# Crystals that contain oxygen: calculated band gaps

For 11 crystals that contain oxygen, the band gaps were obtained from HSE06 calculations in Quantum ESPRESSO 7.5 and are collected in the following table. Prior to these calculations, all structures were relaxed at the PBE level. The mean atomic mass is included for reference and is derived from the chemical formula rather than from the calculations.

| crystal | structure | band gap (eV) | mean atomic mass (u) |
|---|---|---|---|
| Ba2HfTiO6 | P4mm | 3.86 | 60 |
| Ba2ZrTiO6 | P4/mmm | 3.66 | 51 |
| HfTiO4 | P-4m2 | 3.88 | 48 |
| BaTiO3 | P4mm | 3.28 | 47 |
| BaTiO3 | Amm2 | 3.85 | 47 |
| BaTiO3 | cubic perovskite | 3.14 | 47 |
| SrZrO3 | Pnma | 5.16 | 45 |
| SrZrO3 | cubic perovskite | 4.79 | 45 |
| Cs2NaLiSiO4 | P1 | 4.75 | 43 |
| TiSi2O6 | C222 | 5.87 | 22 |
| MgO | rock salt | 6.23 | 20 |

Crystals with a higher mean atomic mass tend to have a smaller band gap. Contrary to this tendency, Ba2HfTiO6 has a higher mean atomic mass than BaTiO3 (cubic perovskite) (60 u against 47 u), while its band gap is larger (3.86 eV against 3.14 eV). The trend is not followed by HfTiO4 and BaTiO3 (P4mm) either. With 48 u, HfTiO4 has the higher mean atomic mass of the two (compared with 47 u for BaTiO3 (P4mm)), but its band gap of 3.88 eV is larger than that of BaTiO3 (P4mm), 3.28 eV. The mean band gap amounts to 3.56 eV for the 5 crystals that contain barium and to 5.11 eV for the others. Of all entries, MgO shows the largest band gap (6.23 eV) and BaTiO3 (cubic perovskite) the smallest (3.14 eV).